# Exercise: lattice parameter a and transverse speed of sound for a set of crystals of space group Pm-3m that contain nitrogen

The table below lists the lattice parameter a and transverse speed of sound of 10 crystals of space group Pm-3m that contain nitrogen, all calculated with PET-OMAD-S in UPET 0.3.1.

\begin{tabular}{lrr}
\hline
crystal & a (Å) & transverse speed of sound (km/s) \\
\hline
Ca3TlN & 4.876 & 2.49 \\
Al4P3N & 4.849 & 4.49 \\
YIn3N4 & 4.717 & 3.60 \\
La4P3N & 5.851 & 2.30 \\
Sc3TiN4 & 4.389 & 6.29 \\
TiGa3N4 & 4.238 & 4.67 \\
Sc4SeN3 & 4.746 & 5.02 \\
Sc3HfN4 & 4.464 & 5.07 \\
Zr4P3N & 5.092 & 3.43 \\
Sc3ZrN4 & 4.483 & 5.77 \\
\hline
\end{tabular}

No crystal in the table exceeds the transverse speed of sound of Sc3TiN4, which is 6.29 km/s, and none falls below that of La4P3N, which is 2.30 km/s. Crystals with a higher transverse speed of sound tend, on the whole, to have a smaller lattice parameter a. Compare Sc3ZrN4 with TiGa3N4: Sc3ZrN4 has the higher transverse speed of sound, 5.77 km/s as against 4.67 km/s, and yet its lattice parameter a (4.483 Å) is larger than that of TiGa3N4 (4.238 Å). The 4 crystals that contain scandium have a mean transverse speed of sound of 5.54 km/s, while the others average 3.50 km/s.